Below are the distance to the site's neighbours and change in volume per atom of 9 point defects in crystals that contain lead. All values come from PBE+D3(BJ) calculations run in VASP.

| crystal | crystal structure | defect | mean distance to neighbours (Å) | change in volume (%) |
|---|---|---|---|---|
| TiPb2S6 | P-3m1 | Al-doped, cell of 36 atoms | 2.4414 | -3.8 |
| SnPbI4 | R-3m | 6.25% Te | 3.1067 | -2.2 |
| Ge2SnPb | P-4m2 | 25% P | 2.6798 | 0.3 |
| Sn3PbO4 | P4mm | 16.7% Ga | 2.1364 | -4.7 |
| SiPbAs2 | R3m | In-doped, −1.5% biaxial strain in the (0001) plane, cell of 28 atoms | 2.6855 | -0.1 |
| PbI2 | CdI2 type | Sb-doped, −0.75% biaxial strain in the (0001) plane, cell of 27 atoms | 3.1258 | -0.9 |
| ZnPbSeS | P3m1 | Bi-doped, cell of 32 atoms | 2.7899 | 0.2 |
| SnPb2I6 | P3m1 | Al-doped, cell of 36 atoms | 2.9716 | -1.7 |
| Pb2Se2C | I-4m2 | P-doped, cell of 25 atoms | 2.7149 | 3.0 |

Sorting by distance to the site's neighbours does not produce any recognizable order in the change in volume per atom. P-doped Pb2Se2C shows the largest change in volume per atom in the table (3.0 %). The smallest change in volume per atom belongs to Sn3PbO4 with 16.7% Ga (-4.7 %). Despite a similar distance to the site's neighbours of 2.6855 Å for In-doped SiPbAs2 and 2.7149 Å for P-doped Pb2Se2C, the two differ in change in volume per atom: -0.1 % against 3.0 %.